**Results for scandium-doped crystals: change in volume per atom, density of states near the Fermi level and distance to the site's neighbours**

The table below lists the change in volume per atom, density of states near the Fermi level and distance to the site's neighbours of 6 scandium-doped crystals, calculated with rVV10 in the unnamed code.

| crystal | crystal structure | defect | change in volume (%) | DOS within 0.4 eV of the Fermi level (states/eV per atom) | mean distance to neighbours (Å) |
|---|---|---|---|---|---|
| Zr2TiWTe8 | P-1 | Sc-doped, cell of 36 atoms | 0.261 | 0.564 | 2.8931 |
| In2Te3 | R-3m | Sc-doped, cell of 35 atoms | 0.329 | 0.395 | 2.9754 |
| TiTe2 | CdI2 type | Sc-doped, cell of 27 atoms | 1.322 | 0.489 | 2.8908 |
| PtMoTe4 | P-6m2 | Sc-doped, cell of 24 atoms | 1.379 | 0.605 | 2.8877 |
| TaS2 | R-3m | Sc-doped, cell of 24 atoms | 1.528 | 0.420 | 2.5375 |
| PtSe2 | CdI2 type | Sc-doped, cell of 27 atoms | 3.541 | 0.272 | 2.6841 |

Sc-doped PtSe2 came out with the largest change in volume per atom, 3.541 %, while Sc-doped Zr2TiWTe8 had the smallest change in volume per atom, 0.261 %. As a tendency, a larger change in volume per atom went with a smaller distance to the site's neighbours in this table. An exception to this was found in Sc-doped In2Te3 compared with Sc-doped Zr2TiWTe8: 0.329 % against 0.261 % for the change in volume per atom, which is larger for Sc-doped In2Te3, but 2.9754 Å against 2.8931 Å for the distance to the site's neighbours, which is larger for Sc-doped In2Te3.